### Films that contain scandium: computed band gap and mean nearest-neighbour distance

The band gap and mean nearest-neighbour distance given below were computed for 9 films that contain scandium at the PBE level, with the unnamed code used for all runs.

| crystal | crystal structure | film | band gap (eV) | mean nearest-neighbour distance (Å) |
|---|---|---|---|---|
| ScInN2(11-20) | R-3m | 4.9 Å | 0.000 | 2.209 |
| ScNbInC(10-10) | P6_3mc | 11.3 Å | 0.000 | 2.397 |
| LuScPt2Bi2(11-20) | R3m | 9.3 Å | 0.000 | 2.759 |
| Sc2In4Te3Se3(110) | – | 9 Å, Sc at the surface | 0.000 | 2.952 |
| ScTaFeCo(110) | P4mm | 4.3 Å | 0.000 | 2.439 |
| Sc2InN3(010) | Immm | 6.9 Å | 1.157 | 2.236 |
| Y2Sc2InN5(100) | C2/m | 19.2 Å | 0.000 | 2.234 |
| Sc2Ta2GaAs(110) | F222 | 4.5 Å | 0.000 | 2.718 |
| ScN(001) | rock salt | 15.8 Å | 0.000 | 2.218 |

The values of mean nearest-neighbour distance show no clear dependence on band gap here. The largest mean nearest-neighbour distance in the table is found for Sc2In4Te3Se3(110) (2.952 Å), and the smallest mean nearest-neighbour distance for ScInN2(11-20) (2.209 Å).